The table holds calculated maximum gap near the Fermi level and maximum shift of a host atom for 14 point defects in crystals that contain nitrogen. The method was PBE, and the program was VASP.

```
crystal     crystal structure                                               defect  max. gap near the Fermi level (eV)  max. shift of a host atom (Å)
Al5GaN6                    R3    Ga-on-Al antisite (site 3 of 3), cell of 48 atoms                               3.517                           0.06
ZnGeN2                   R-3m                     O interstitial, cell of 29 atoms                               1.674                           0.38
Al2Ga3InN6                 Cm  N vacancy (next to 1 Al and 3 Ga), cell of 23 atoms                               1.667                           0.09
Si3GeSn2N8                 C2                  Ge-on-Sn antisite, cell of 28 atoms                               1.604                           0.17
Y2InN3                   Immm                          Y vacancy, cell of 29 atoms                               1.495                           0.22
Al3GaIn2N6               P3m1            N vacancy (site 6 of 6), cell of 35 atoms                               0.923                           0.17
ScGaN2                   R-3m                          N vacancy, cell of 27 atoms                               0.841                           0.06
ScAl2In3N6               P3m1  N vacancy (next to 1 In and 3 Sc), cell of 35 atoms                               0.674                           0.21
B2PN                    P-4m2                    P-on-N antisite, cell of 32 atoms                               0.607                           0.26
Al2GaIn3N6               P3m1  N vacancy (next to 1 Al and 3 In), cell of 35 atoms                               0.606                           0.57
Ge3Sn3N8                  P-6                  Ge-on-Sn antisite, cell of 28 atoms                               0.576                           0.25
Y2ScAlN4                 P2/m     Al-on-Y antisite (site 1 of 2), cell of 32 atoms                               0.575                           0.21
YSc3In2N6                Pmm2            N vacancy (site 5 of 6), cell of 23 atoms                               0.480                           0.13
Sc4InN5                  C2/m  N vacancy (next to 2 In and 4 Sc), cell of 29 atoms                               0.475                           0.14
```

The maximum gap near the Fermi level of the O interstitial in ZnGeN2 is 1.674 eV, close to the 1.667 eV of the N vacancy in Al2Ga3InN6. The maximum shift of a host atom, however, is 0.38 Å for the O interstitial in ZnGeN2 and 0.09 Å for the N vacancy in Al2Ga3InN6. There is no clear connection between the maximum gap near the Fermi level and the maximum shift of a host atom in these data.